### Crystals that contain nickel: effective hole mass and Grüneisen parameter

Below are the effective hole mass and Grüneisen parameter of 12 crystals that contain nickel. None of these values is measured: each was calculated with PBEsol, using VASP 6.6.1.

\begin{tabular}{lrr}
\hline
crystal & hole mass (mₑ) & Grüneisen parameter at 300 K \\
\hline
Ti4Ni3PtGe4 (P-43m) & 0.79 & 1.53 \\
ZrTiNi2Sn2 (P-4m2) & 0.77 & 1.57 \\
Ti2NiPtGe2 (P-4m2) & 0.73 & 1.55 \\
HfNiSi (half-Heusler) & 0.71 & 1.46 \\
Ti4NiPt3Ge4 (P-43m) & 0.70 & 1.57 \\
Zr3TiNi4Sn4 (P-43m) & 0.69 & 1.57 \\
Hf3TiNi4Sn4 (P-43m) & 0.65 & 1.56 \\
ZrNiSn (half-Heusler) & 0.62 & 1.56 \\
ZrNiGe (half-Heusler) & 0.59 & 1.53 \\
ZrHf3Ni4Sn4 (P-43m) & 0.57 & 1.56 \\
Hf4Ni4GeSn3 (P-43m) & 0.54 & 1.57 \\
Hf4Ni4Ge3Sn (P-43m) & 0.53 & 1.54 \\
\hline
\end{tabular}

No clear trend links the effective hole mass to the Grüneisen parameter in these results. The 6 crystals that contain titanium have a mean effective hole mass of 0.72 mₑ, compared with 0.59 mₑ for the others.